Crystals that contain tantalum: densities of states near the Fermi level

I calculated the densities of states near the Fermi level of 10 crystals that contain tantalum with rev-vdW-DF2. The program used was CP2K. The results are collected in the table. A relaxation with PBE was done first. The calculations here use the resulting structures. The mean atomic mass follows from the formula alone. No calculation was needed for it.

| crystal | structure | DOS within 0.2 eV of the Fermi level (states/eV per atom) | mean atomic mass (u) |
|---|---|---|---|
| TaNbAl6 | C2/m | 0.14 | 54 |
| Ta2NbSi6 | C222 | 0.37 | 69 |
| ZrTaNbN3 | Imm2 | 0.38 | 68 |
| HfTa2SiC2 | P3m1 | 0.40 | 99 |
| TaW2N3 | P-6m2 | 0.43 | 98 |
| Ti2Ta2Si3Ge | Pmm2 | 0.46 | 77 |
| ZrTaSiGe | Pmmm | 0.47 | 93 |
| Ti2Ta2CN | Pm | 0.50 | 81 |
| Ta2Se | P4/nmm | 0.64 | 147 |
| TaRu2 | cubic Laves | 1.23 | 128 |

Among these crystals, the density of states near the Fermi level is highest for TaRu2, with 1.23 states/eV per atom. It is lowest for TaNbAl6, with 0.14 states/eV per atom. Crystals with a higher mean atomic mass tend to have a higher density of states near the Fermi level as well. This is a general trend and not a strict rule. The trend does not hold for HfTa2SiC2 and Ti2Ta2CN. HfTa2SiC2 has a mean atomic mass of 99 u, while Ti2Ta2CN has 81 u. However, HfTa2SiC2 has a density of states near the Fermi level of 0.40 states/eV per atom, which is lower than the 0.50 states/eV per atom of Ti2Ta2CN. A mean density of states near the Fermi level of 0.30 states/eV per atom is found for the 3 crystals that contain niobium. The remaining crystals give a mean of 0.59 states/eV per atom.